**Maximum atomic spin moment and gap between filled and empty levels in a set of point defects in crystals that contain caesium**

Here we look at 6 point defects in crystals that contain caesium. Their maximum atomic spin moment and gap between filled and empty levels were calculated with HSE06, using the unnamed plane-wave code, and are given in the table. The geometries were relaxed first, using PBEsol, and then kept fixed for these calculations.

| crystal | crystal structure | defect | max. spin moment of an atom (μB) | gap between filled and empty levels (eV) |
|---|---|---|---|---|
| CsRbIn2Te4 | C2 | As-doped, cell of 32 atoms | 0.393 | 0.9 |
| Cs5RbCl6 | P-3m1 | H interstitial, cell of 37 atoms | 0.819 | 4.4 |
| CsMnSb | P4/nmm | Bi-doped, cell of 24 atoms | 4.331 | 1.4 |
| CsNiCl3 | P6_3/mmc | 25% Cu | 1.663 | 2.5 |
| CsLiMoO4 | F-43m | Mg-doped, cell of 28 atoms | 0.108 | 0.0 |
| Cs3Rb3IBr2Cl3 | Cmm2 | Te-doped, cell of 36 atoms | 0.662 | 0.9 |

Of all the crystals in the table, the H interstitial in Cs5RbCl6 has the largest gap between filled and empty levels (4.4 eV) and Mg-doped CsLiMoO4 the smallest (0.0 eV). Most of the time, the crystals whose gap between filled and empty levels is larger are also the ones whose maximum atomic spin moment is larger. The H interstitial in Cs5RbCl6 and Bi-doped CsMnSb depart from this pattern. The gap between filled and empty levels is larger for the H interstitial in Cs5RbCl6 (4.4 eV) than for Bi-doped CsMnSb (1.4 eV), yet the maximum atomic spin moment of the H interstitial in Cs5RbCl6, at 0.819 μB, is smaller than the 4.331 μB found for Bi-doped CsMnSb. The 3 crystals that contain chlorine have a mean gap between filled and empty levels of 2.6 eV, compared with 0.8 eV for the others.